### Table of minimum direct gap, electron affinity and ionisation energy for films that contain antimony

The table lists the minimum direct gap, electron affinity and ionisation energy of 6 films that contain antimony, all calculated with rev-vdW-DF2 in CP2K 2026.2. Structural relaxation preceded these calculations and was done with PBE.

```
crystal,crystal structure,film,minimum direct gap (eV),electron affinity (eV),ionisation energy (eV)
LiSbSe2(010),P2_1/m,17.2 Å,0.330,4.77,5.1
GaSb(110),zinc blende,13.2 Å,0.478,4.25,4.6
Al2GaSbAs2(11-20),P3m1,8.4 Å,1.262,4.19,5.2
Al2Ga2Sb3As(11-20),R3m,10.8 Å,0.654,4.15,4.8
Al2In3Sb3As2(100),Imm2,8.9 Å,0.738,4.01,4.7
KSbSe2(001),P2/c,18.8 Å,1.141,3.87,5.0
```

No crystal in the table exceeds Al2GaSbAs2(11-20) in minimum direct gap (1.262 eV), and none falls below LiSbSe2(010) (0.330 eV). Sorting the table by minimum direct gap shows the electron affinity decreasing for the most part. Al2GaSbAs2(11-20) and Al2In3Sb3As2(100) do not fit the pattern. With 1.262 eV, Al2GaSbAs2(11-20) has a larger minimum direct gap than Al2In3Sb3As2(100) with 0.738 eV, yet the electron affinity of Al2GaSbAs2(11-20) (4.19 eV) is larger than that of Al2In3Sb3As2(100) (4.01 eV).